**Results for formation energy and minimum optical phonon frequency of crystals that contain oxygen**

The table below lists the formation energy and minimum optical phonon frequency of 8 crystals that contain oxygen. All values were calculated with r2SCAN using the unnamed plane-wave code.

```
crystal	formation energy (eV/atom)	min. optical phonon at Γ (cm⁻¹)
AlGaO3 (cubic perovskite)	-1.6882	-354.9
Ba2TiSnO6 (Fm-3m)	-2.9408	126.6
Lu3NbO7 (Pnma)	-3.5838	37.3
BaCu3O4 (Cmmm)	-1.3065	110.6
ZnGa2O4 (spinel)	-2.0118	133.6
Ti2O3 (R-3c)	-3.1712	215.3
CaZr2PbO6 (P4/mmm)	-3.0325	-157.2
ZrAl2PbO6 (R32)	-2.7902	-229.5
```

At one end of the range lies BaCu3O4, with a formation energy of −1.3065 eV/atom, and at the other end lies Lu3NbO7, with a formation energy of −3.5838 eV/atom. When the entries are compared, no systematic connection is found between the minimum optical phonon frequency and the formation energy.

By the convention adopted for the table, imaginary phonon frequencies are reported as negative numbers. A structure for which such a frequency is found is not stable in the form in which it was computed.